# The effective hole mass, effective electron mass and band gap of crystals of four elements

I used VASP with LDA to calculate the effective hole mass, effective electron mass and band gap for 10 crystals of four elements. The table gives the values I obtained. I did not calculate the mean atomic mass, since it can be worked out from the chemical formula alone.

| crystal | structure | hole mass (mₑ) | mean atomic mass (u) | electron mass (mₑ) | band gap (eV) |
|---|---|---|---|---|---|
| Y4Te4SeS | Imm2 | 0.207 | 97.7 | 0.90 | 0.4 |
| MgZnCdTe3 | Imm2 | 0.233 | 97.5 | 0.10 | 1.3 |
| La2SnPbO6 | R3 | 1.998 | 70.0 | 1.68 | 2.5 |
| ZrTi2Pb3O9 | P4/mmm | 0.407 | 63.5 | 0.69 | 1.5 |
| NaNbAg2S4 | I-42m | 0.723 | 57.5 | 0.45 | 0.7 |
| Mg3Zn4CdS8 | Pm | 0.543 | 44.0 | 0.19 | 2.1 |
| Sc3GaIn2N6 | C2/m | 0.592 | 43.2 | 0.23 | 0.5 |
| Zr2GeSnO8 | Immm | 1.637 | 41.8 | 0.39 | 1.8 |
| ScGa2InO6 | P-6m2 | 2.671 | 39.5 | 0.37 | 1.9 |
| CsKH2F4 | I422 | 2.209 | 31.3 | 0.51 | 6.3 |

The effective hole mass and the mean atomic mass mostly move in opposite directions: when the effective hole mass is larger, the mean atomic mass is usually lower. For La2SnPbO6 and Mg3Zn4CdS8, the relation is reversed. The effective hole mass of La2SnPbO6 is larger (1.998 mₑ against 0.543 mₑ), but its mean atomic mass is higher (70.0 u against 44.0 u).

As is usual for LDA, the calculated band gaps are expected to be smaller than measured ones.